### Distance to the site's neighbours and change in volume per atom of point defects in crystals that contain indium

This file covers 14 point defects in crystals that contain indium. Their distance to the site's neighbours and change in volume per atom are results of calculations with PET-OMat-S in UPET, not measured values.

```
crystal     crystal structure                      defect  mean distance to neighbours (Å)  change in volume (%)
GaInCu2O4               P-3m1  Si-doped, cell of 32 atoms                            1.882                −1.481
Ga2InN3                  P3m1                      25% Ge                            1.996                 1.999
In2O3                    R-3c  Cu-doped, cell of 30 atoms                            2.111                −1.947
CuInS2                  P-4m2  Ni-doped, cell of 32 atoms                            2.260                −0.372
Al2GaInN4               P-42m  Hg-doped, cell of 32 atoms                            2.285                 3.309
GaIn3P4                    Cm  Zn-doped, cell of 32 atoms                            2.397                −1.586
InHgPSe                   R3m                    7.69% Ga                            2.451                −0.992
Ga2InAs3                 Pmm2  Al-doped, cell of 24 atoms                            2.497                −0.152
Ga3InP4                  Amm2  Cd-doped, cell of 32 atoms                            2.513                −0.100
AlGaInSb3                Imm2                    16.7% Ge                            2.594                −3.563
GaIn5As4P2                 Pm  Cd-doped, cell of 24 atoms                            2.623                −0.310
Mn2AlInGe2               P4mm                    12.5% Si                            2.666                −0.997
InCuSe2                 I-42d  Te-doped, cell of 32 atoms                            2.693                 1.343
Mg6InAg                P4/mmm  Au-doped, cell of 32 atoms                            3.095                −1.563
```

These data do not suggest a clear dependence of the distance to the site's neighbours on the change in volume per atom.